VASP 6.6.1 calculations at the PBE level were carried out for 14 crystals of three elements, and the resulting effective electron mass, mean nearest-neighbour distance and effective hole mass are tabulated below.

\begin{tabular}{lrrrr}
\hline
crystal & structure & electron mass (mₑ) & mean nearest-neighbour distance (Å) & hole mass (mₑ) \\
\hline
Zn5HgTe6 & P3m1 & 0.1 & 2.695 & 0.17 \\
Cu3I2Br & Cc & 0.2 & 2.552 & 0.46 \\
Cu5AgI6 & Pm & 0.2 & 2.650 & 0.43 \\
MgZn4O5 & R3m & 0.2 & 1.999 & 0.55 \\
LiInTe2 & I-42d & 0.2 & 2.793 & 0.36 \\
AlCuS2 & I-42d & 0.2 & 2.292 & 0.74 \\
LiCuCl2 & R-3m & 0.4 & 2.572 & 2.03 \\
SiSb2O5 & Cmc2\_1 & 0.4 & 1.838 & 2.06 \\
SiSn3S8 & C2 & 0.4 & 2.300 & 1.07 \\
Li3AsTe4 & I-42m & 0.6 & 2.676 & 0.71 \\
Cd4PbSe5 & Imm2 & 0.8 & 2.712 & 2.16 \\
Bi2TeS2 & I4\_1md & 1.0 & 2.689 & 1.73 \\
NbVO5 & Cm & 1.6 & 1.773 & 2.28 \\
La2SO6 & C2/c & 2.1 & 1.891 & 3.23 \\
\hline
\end{tabular}

The effective hole mass is mostly larger where the effective electron mass is larger. An exception is formed by Li3AsTe4 and LiCuCl2: the effective electron mass of Li3AsTe4 (0.6 mₑ) is larger than that of LiCuCl2 (0.4 mₑ), yet its effective hole mass (0.71 mₑ) is smaller than that of LiCuCl2 (2.03 mₑ). Among the crystals listed, La2SO6 has the largest effective hole mass, at 3.23 mₑ, and Zn5HgTe6 the smallest, at 0.17 mₑ. The 4 crystals that contain oxygen have a mean effective hole mass of 2.03 mₑ, the others one of 0.99 mₑ.